**Computed density, band gap and mean nearest-neighbour distance across crystals that contain lead**

For 16 crystals that contain lead, the density, band gap and mean nearest-neighbour distance were calculated with r2SCAN, using VASP, and the results are collected in the table. No calculation enters the mean atomic mass, which follows from the composition given by each formula.

| crystal | density (g/cm³) | band gap (eV) | mean atomic mass (u) | mean nearest-neighbour distance (Å) |
|---|---|---|---|---|
| MgPbS2 (Pmmn) | 5.510 | 1.45 | 73.9 | 2.663 |
| CaPbS2 (P4/mmm) | 5.157 | 0.98 | 77.8 | 2.925 |
| KPbP (Imma) | 5.500 | 0.00 | 92.4 | 3.190 |
| Sc2ZrPbO6 (R32) | 6.232 | 2.80 | 48.4 | 2.058 |
| Hf2TiPb3O9 (P4/mmm) | 9.650 | 2.08 | 78.0 | 2.170 |
| ZrHfPb2O6 (I4mm) | 9.005 | 2.65 | 78.0 | 2.134 |
| GeSn4PbTe6 (C2/m) | 6.612 | 0.35 | 126.7 | 3.112 |
| LiAgPbN2 (P-4m2) | 7.659 | 0.00 | 70.0 | 2.257 |
| KPb3 (R-3m) | 8.115 | 0.00 | 165.2 | 3.355 |
| BaTiPbO4 (I4mm) | 7.210 | 1.97 | 65.2 | 2.157 |
| CaZr2PbO6 (P4/mmm) | 6.167 | 3.35 | 52.6 | 2.229 |
| TaPb2BiO6 (P4/mmm) | 9.801 | 0.00 | 90.0 | 2.223 |
| Sn5Pb3 (C222) | 8.604 | 0.00 | 151.9 | 3.086 |
| PbZrO3 (cubic perovskite) | 8.031 | 2.82 | 69.3 | 2.248 |
| ZnSn2Pb3Te6 (P4mm) | 7.188 | 0.00 | 140.8 | 3.018 |
| Pb6Te2Se3S (Cm) | 7.596 | 0.71 | 147.3 | 2.941 |

The mean atomic mass and the band gap move mostly in opposite directions: a higher mean atomic mass usually goes with a smaller band gap. The tendency does not hold for Pb6Te2Se3S compared with LiAgPbN2. With 147.3 u its mean atomic mass is higher than the 70.0 u of LiAgPbN2, while its band gap of 0.71 eV is larger than 0.00 eV. LiAgPbN2 and PbZrO3 have nearly the same mean atomic mass, 70.0 u and 69.3 u, but clearly different band gap: 0.00 eV against 2.82 eV. A mean band gap of 2.90 eV is found for the 4 crystals that contain zirconium, compared with 0.63 eV for all others.